The table lists the Poisson's ratio and band gap of 9 crystals that contain silicon, calculated with PBEsol in Quantum ESPRESSO. The mean atomic mass is not a calculated result but follows from the formula.

```
crystal   structure  Poisson's ratio  band gap (eV)  mean atomic mass (u)
SiCO4         F-43m            0.331            5.9                 17.35
TiSi3C4       P-43m            0.276            1.8                 22.52
HfSi3C4        Amm2            0.298            0.9                 38.85
Ni3IrSi8      Pm-3m            0.332            0.0                 49.41
Si2SnC         Fmm2            0.277            0.0                 46.72
RuSiO4       I4_1md            0.278            0.0                 32.19
SiSn           R-3m            0.333            0.0                 73.40
PdSi2        I4/mcm            0.389            0.0                 54.20
NiIr3Si8      Pm-3m            0.385            0.0                 71.67
```

The highest Poisson's ratio is found for PdSi2 and the lowest for TiSi3C4, with 0.389 and 0.276. A higher mean atomic mass mostly goes with a higher Poisson's ratio. Compared with SiCO4, Si2SnC has the higher mean atomic mass (46.72 u against 17.35 u) and still the lower Poisson's ratio (0.277 against 0.331). Crystals that contain carbon, 4 in number, average 0.295 in Poisson's ratio. The remaining ones average 0.343.